**Energy above the bulk and band gap for a set of single layers that contain bromine**

For 11 single layers that contain bromine I calculated the energy above the bulk and band gap with PBE+D3(BJ), running the calculations in Quantum ESPRESSO. The table lists the results.

```
crystal,energy above the bulk (J/m²),band gap (eV)
Sb2S2IBr,0.481,1.8
HgPBr,0.392,0.0
Hg2PBr,0.316,0.0
CuBrCl,0.285,0.0
MgCuBr3Cl,0.225,0.0
CdIBr,0.220,2.6
In2BrClO2,0.218,2.4
MgIBr,0.214,3.6
SnPbBr6,0.190,1.8
Bi2I3Br3,0.184,2.7
SbBr3,0.177,2.5
```

The 4 crystals that contain iodine have a mean band gap of 2.7 eV, the others one of 1.0 eV. On the whole, a larger band gap goes with a lower energy above the bulk in this table. Compare Sb2S2IBr with CuBrCl. With 1.8 eV against 0.0 eV, Sb2S2IBr has a larger band gap, yet its energy above the bulk of 0.481 J/m² is higher than the 0.285 J/m² of CuBrCl.